Volume per atom and density for crystals that contain platinum

This table holds volume per atom and density of 15 crystals that contain platinum. None of it is measured. I calculated everything with PBEsol in VASP 6.6.1. The mean atomic mass is not a calculated result. It follows from the formula.

| crystal | structure | volume per atom (Å³) | mean atomic mass (u) | density (g/cm³) |
|---|---|---|---|---|
| PdPtIrSi3 | P4mm | 13.73 | 96.3 | 11.651 |
| Pt2Sn3 | P6_3/mmc | 21.36 | 149.3 | 11.606 |
| Li2Pt3B | P4_332 | 12.85 | 101.7 | 13.138 |
| Ni3PtRu3Ge4 | P3m1 | 13.72 | 87.7 | 10.620 |
| Al4CoNiPt2 | Amm2 | 13.02 | 77.0 | 9.818 |
| PdPtTe2 | Pmmm | 26.32 | 139.2 | 8.782 |
| Pd3Pt2Ge2Sn3 | P3m1 | 19.75 | 121.1 | 10.179 |
| PtSnO2 | R-3m | 14.51 | 86.4 | 9.891 |
| Pt2SiSn | Pmc2_1 | 17.39 | 134.2 | 12.820 |
| TiPtTe2Se2 | P3m1 | 23.05 | 109.3 | 7.878 |
| PtGeO2 | R-3m | 12.19 | 74.9 | 10.209 |
| AgAu2Pt3 | Amm2 | 15.86 | 181.2 | 18.966 |
| YPt3B | Pm-3m | 15.73 | 137.0 | 14.462 |
| PtIrSi | Pm | 14.26 | 138.5 | 16.124 |
| ZrHfPt4 | F-43m | 16.98 | 175.0 | 17.111 |

The volume per atom ranges from 12.19 Å³ for PtGeO2 to 26.32 Å³ for PdPtTe2. Crystals with a higher mean atomic mass mostly have a larger volume per atom too. Compare AgAu2Pt3 and TiPtTe2Se2. The mean atomic mass of AgAu2Pt3 is higher (181.2 u against 109.3 u), but its volume per atom, 15.86 Å³, is smaller than that of TiPtTe2Se2, 23.05 Å³. A further case is Li2Pt3B and PtSnO2. Li2Pt3B has a higher mean atomic mass than PtSnO2 (101.7 u vs. 86.4 u), while its volume per atom is smaller (12.85 Å³ vs. 14.51 Å³). Averaged over the 3 crystals that contain palladium, the volume per atom is 19.93 Å³. For the others it is 15.91 Å³.